Results for crystals of space group Pmn2_1: Poisson's ratio and estimated Vickers hardness

I ran PET-MAD-S 1.6 calculations in UPET for 6 crystals of space group Pmn2_1, and the table gives the resulting Poisson's ratio and estimated Vickers hardness.

| crystal | Poisson's ratio | estimated Vickers hardness (GPa) |
|---|---|---|
| In3AsP2 | 0.30 | 4.2 |
| Ga2InSbAsP | 0.26 | 4.9 |
| Al2SbAs | 0.26 | 5.1 |
| GaAlAs2 | 0.25 | 6.0 |
| GaAlP2 | 0.25 | 7.4 |
| GaAlN2 | 0.25 | 17.9 |

Of all the crystals in the table, GaAlN2 came out with the highest estimated Vickers hardness, 17.9 GPa, while In3AsP2 came out with the lowest estimated Vickers hardness, 4.2 GPa. There was a general tendency for a higher estimated Vickers hardness to go with a lower Poisson's ratio.